Surface energy and ionisation energy across films with (110) faces

Below are 6 films with (110) faces. For each, surface energy and ionisation energy were computed with PBEsol+D3(BJ) in SIESTA.

| crystal | crystal structure | film | surface energy (J/m²) | ionisation energy (eV) |
|---|---|---|---|---|
| CaSO4(110) | F-43m | 6.0 Å | 0.2 | 7.470 |
| ZnSe(110) | zinc blende | 10.0 Å | 0.7 | 5.822 |
| HgS(110) | zinc blende | 4.2 Å | 0.5 | 5.608 |
| ZnO(110) | rock salt | 12.1 Å | 2.5 | 4.940 |
| MgZnO2(110) | P4/mmm | 8.5 Å | 1.5 | 4.401 |
| MgO(110) | rock salt | 10.5 Å | 3.1 | 4.362 |

The highest surface energy belongs to MgO(110) (3.1 J/m²), and the lowest surface energy to CaSO4(110) (0.2 J/m²). Where the ionisation energy is higher, the surface energy is mostly lower.

Exceptions exist. Take ZnSe(110): its ionisation energy, 5.822 eV, is higher than that of HgS(110), 5.608 eV. Yet its surface energy, 0.7 J/m², is higher than that of HgS(110), 0.5 J/m². MgZnO2(110) and MgO(110) match in ionisation energy (4.401 eV, 4.362 eV) but not in surface energy (1.5 J/m², 3.1 J/m²).